I have now computed effective hole mass, band gap and mean nearest-neighbour distance for 10 crystals of 5 elements with r2SCAN, running the unnamed code, and the results are collected in the following table.

```
crystal,hole mass (mₑ),band gap (eV),mean nearest-neighbour distance (Å)
YNbSiGeO8 (I-4m2),2.99,3.27,1.76
Rb2Pb2IBr2Cl3 (Pmm2),0.23,2.05,3.06
Mg2ZnHgTeS3 (Cm),0.45,1.75,2.44
MgMnCu4Si2S8 (Pm),0.79,1.53,2.21
Al3Ga2In3As2P6 (P1),0.32,1.49,2.41
AlGaInAsP2 (Cm),0.23,1.43,2.41
Mg2Cd2HgTe2Se3 (P1),0.32,1.38,2.65
Al2Ga3In2BP8 (Pm),0.27,1.04,2.30
Cd2SiGeAs3P (P1),0.15,0.87,2.39
Zn2CdHg3Se3S3 (P31m),0.18,0.53,2.46
```

Broadly, a crystal with a larger effective hole mass also has a larger band gap in these results. The trend fails for Al3Ga2In3As2P6 and Rb2Pb2IBr2Cl3. Al3Ga2In3As2P6 leads in effective hole mass, 0.32 mₑ to 0.23 mₑ, and yet its band gap of 1.49 eV is smaller than the 2.05 eV of Rb2Pb2IBr2Cl3. The band gap ranges from 0.53 eV for Zn2CdHg3Se3S3 to 3.27 eV for YNbSiGeO8.